In-plane Young's modulus and mean nearest-neighbour distance of sheets that contain platinum

The table lists the in-plane Young's modulus and mean nearest-neighbour distance of 6 sheets that contain platinum, as calculated with SevenNet-0 in SevenNet 0.13.0.

```
crystal,in-plane Young's modulus (N/m),mean nearest-neighbour distance (Å)
PtS2,34,2.41
PtSeS,27,2.46
PtSe2,18,2.54
PtSnTeSe2S,28,2.54
ZrPtSn2Te2Se4S2,26,2.59
PtTe2,4,2.71
```

The in-plane Young's modulus is mostly lower where the mean nearest-neighbour distance is larger. Against this trend, the in-plane Young's modulus of PtSnTeSe2S (28 N/m) is higher than that of PtSeS (27 N/m), even though the mean nearest-neighbour distance of PtSnTeSe2S (2.54 Å) is larger than that of PtSeS (2.46 Å). Among the crystals listed, PtTe2 has the largest mean nearest-neighbour distance, at 2.71 Å, and PtS2 the smallest, at 2.41 Å.